This report covers 6 films that contain oxygen. For each of them I calculated the ionisation energy, electron affinity and band gap with rSCAN in VASP, and the table gives the values. All structures were relaxed beforehand with LDA, and I kept them fixed for the calculations reported here.

| crystal | crystal structure | film | ionisation energy (eV) | electron affinity (eV) | band gap (eV) |
|---|---|---|---|---|---|
| LaYO3(010) | P2_1/m | 7.5 Å | 4.423 | 1.1 | 3.33 |
| Al2CO(11-20) | P-6m2 | 8.6 Å | 5.324 | 2.6 | 2.75 |
| In2O3(0001) | R-3c | 9.6 Å | 6.700 | 4.6 | 2.07 |
| AgTcO4(001) | I4_1/a | 11.1 Å | 7.049 | 5.8 | 1.23 |
| SiSe2O6(010) | P2_1/c | 6.5 Å | 7.355 | 4.5 | 2.88 |
| HfTiO4(100) | I-4m2 | 3.9 Å | 7.566 | 3.4 | 4.16 |

I find the largest band gap for HfTiO4(100), at 4.16 eV, and the smallest band gap for AgTcO4(001), at 1.23 eV. As far as I can see, the electron affinity tends to run against the band gap: where the band gap is larger, the electron affinity is usually smaller. The trend does not hold for SiSe2O6(010) and Al2CO(11-20). Although the band gap of SiSe2O6(010) is larger (2.88 eV compared with 2.75 eV), its electron affinity of 4.5 eV is larger than the 2.6 eV of Al2CO(11-20).